We calculated the Young's modulus, mean nearest-neighbour distance and minimum optical phonon frequency of 19 crystals of three elements at the PET-OMat-S level with UPET. The values are listed in the table below.

```
crystal        structure  Young's modulus (GPa)  mean nearest-neighbour distance (Å)  min. optical phonon at Γ (cm⁻¹)
TiCr4C5             R-3m                  414.6                                 2.05                             90.9
Ti4NbN5             R-3m                  363.9                                 2.13                            114.3
Hf3Nb5N8            Pmm2                  399.6                                 2.23                             95.1
CoAsP               P2_1                  235.1                                 2.27                            116.1
Ni3Ru2Si10        I4/mmm                  100.4                                 2.38                             70.3
Al5As3P2            Imm2                  105.6                                 2.42                             78.8
NbMnSi2           Pmn2_1                  205.3                                 2.44                            121.2
ScVSi2            Pmc2_1                  202.6                                 2.49                            140.5
AlCoRu              Cmcm                  163.1                                 2.50                             25.4
Al4SbAs3            Pmm2                   91.6                                 2.51                             67.5
Cr3Fe3Ge2          P-6m2                  152.8                                 2.51                             94.2
Al4CuRu             I422                   80.0                                 2.55                            101.5
CoAuTe4           P2_1/c                   52.1                                 2.61                             29.6
Mn3Zn2Ga          P4/mmm                  161.6                                 2.64                             99.7
Hf2Si3Ge              C2                  210.8                                 2.66                            108.6
MnCoPd2             C2/m                  155.0                                 2.67                             94.3
BePbS2            P4/mmm                   83.6                                 2.74                           -364.8
MgMnBi      half-Heusler                   24.2                                 2.86                            139.8
NaMgSb            P4/nmm                   36.1                                 3.01                             71.3
```

Across the table, the Young's modulus is highest for TiCr4C5 (414.6 GPa) and lowest for MgMnBi (24.2 GPa). There is a general tendency for the Young's modulus to decrease as the mean nearest-neighbour distance increases. A comparison of Hf2Si3Ge and Ni3Ru2Si10 runs against this tendency. Hf2Si3Ge has the larger mean nearest-neighbour distance of the two (2.66 Å against 2.38 Å), while its Young's modulus (210.8 GPa) is higher than that of Ni3Ru2Si10 (100.4 GPa). A comparison of MnCoPd2 with Al4SbAs3 gives a further counter-example. Despite its larger mean nearest-neighbour distance (2.67 Å, against 2.51 Å for Al4SbAs3), MnCoPd2 shows a Young's modulus of 155.0 GPa, which is higher than the value of 91.6 GPa obtained for Al4SbAs3. The mean Young's modulus is 322.9 GPa for the 3 crystals that contain niobium and 141.8 GPa for those that do not.

Negative values in this table denote imaginary phonon frequencies, which indicate that the structure is not stable in this form.